# Ionisation energy, electron affinity and band gap of films with (001) faces: calculated values

Listed below are 12 films with (001) faces with their ionisation energy, electron affinity and band gap, calculated in Quantum ESPRESSO 7.5 at the LDA level. Before these calculations, all structures had been relaxed with r2SCAN.

| crystal | crystal structure | film | ionisation energy (eV) | electron affinity (eV) | band gap (eV) |
|---|---|---|---|---|---|
| GeO2(001) | P4_12_12 | 10.8 Å | 8.261 | 6.137 | 2.12 |
| SnO2(001) | Fd-3m | 8.9 Å | 6.665 | 5.548 | 1.12 |
| SiGeO4(001) | P-42_1m | 5.6 Å | 8.283 | 5.361 | 2.92 |
| AgCl(001) | rock salt | 16.3 Å | 5.802 | 5.068 | 0.73 |
| LiInSi2O6(001) | C2/c | 10.1 Å | 6.325 | 4.719 | 1.61 |
| TaAlO4(001) | P2/c | 7.3 Å | 6.937 | 4.012 | 2.93 |
| ZrGeO4(001) | I4_1/a | 10.5 Å | 7.792 | 3.995 | 3.80 |
| PbTe(001) | rock salt | 19.3 Å | 4.926 | 3.976 | 0.95 |
| CaI2(001) | Pnnm | 13.7 Å | 6.306 | 2.803 | 3.50 |
| BaGeO3(001) | P2_12_12_1 | 19.3 Å | 5.494 | 2.169 | 3.32 |
| LiScO2(001) | P4_12_12 | 9.9 Å | 5.351 | 1.919 | 3.43 |
| CaSO4(001) | Cmcm | 10.5 Å | 7.384 | 1.895 | 5.49 |

Of all entries, CaSO4(001) has the largest band gap (5.49 eV) and AgCl(001) the smallest band gap (0.73 eV). The electron affinity and the band gap tend to move in opposite directions: where the electron affinity is larger, the band gap is mostly smaller. SiGeO4(001) and PbTe(001) depart from this tendency. The electron affinity of SiGeO4(001) is larger (5.361 eV against 3.976 eV), but its band gap is larger (2.92 eV against 0.95 eV). Likewise, GeO2(001) has a larger electron affinity than AgCl(001) (6.137 eV against 5.068 eV) and still shows a larger band gap (2.12 eV against 0.73 eV). ZrGeO4(001) and PbTe(001) have nearly the same electron affinity (3.995 eV and 3.976 eV) but clearly different band gaps (3.80 eV and 0.95 eV).